Using SevenNet with SevenNet-0, I calculated the formation energy, mean nearest-neighbour distance and maximum zone-centre phonon frequency without LO shift of 12 crystals that contain sodium, and these are the values.

| crystal | formation energy (eV/atom) | mean nearest-neighbour distance (Å) | max. phonon at Γ, no LO shift (cm⁻¹) |
|---|---|---|---|
| NaAlO2 (R-3m) | -2.58 | 2.06 | 657.82 |
| NaCuO (half-Heusler) | -0.50 | 2.31 | 296.15 |
| Na2CuAuO4 (Amm2) | -0.88 | 2.01 | 586.22 |
| Na3Ag2F5 (Immm) | -2.00 | 2.37 | 266.33 |
| NaPb2Se6I (Fm-3m) | 0.20 | 2.80 | 248.53 |
| KNaNb2O6 (R3) | -2.45 | 2.04 | 876.61 |
| Na2ZnSnO4 (C2/m) | -1.66 | 2.19 | 525.27 |
| NaLaZr2O6 (Imm2) | -3.16 | 2.17 | 747.61 |
| NaAgS (Pnma) | -0.54 | 2.60 | 252.81 |
| CsNaBeF4 (P6_3) | -3.01 | 1.88 | 810.05 |
| NaLiSb2F12 (R-3m) | -2.50 | 1.95 | 662.57 |
| NaLiP2F12 (R-3m) | -2.68 | 1.70 | 853.55 |

The maximum zone-centre phonon frequency without LO shift ranges from 248.53 cm⁻¹ for NaPb2Se6I to 876.61 cm⁻¹ for KNaNb2O6. The mean nearest-neighbour distance and the maximum zone-centre phonon frequency without LO shift tend to run against each other: a larger mean nearest-neighbour distance mostly comes with a lower maximum zone-centre phonon frequency without LO shift.

NaLaZr2O6 and Na2CuAuO4 go against this. NaLaZr2O6 has the larger mean nearest-neighbour distance of the two (2.17 Å against 2.01 Å), but its maximum zone-centre phonon frequency without LO shift of 747.61 cm⁻¹ is higher than the 586.22 cm⁻¹ of Na2CuAuO4. Na2CuAuO4 and KNaNb2O6 are almost equal in mean nearest-neighbour distance, at 2.01 Å and 2.04 Å. Their maximum zone-centre phonon frequencies without LO shift, 586.22 cm⁻¹ and 876.61 cm⁻¹, are clearly apart.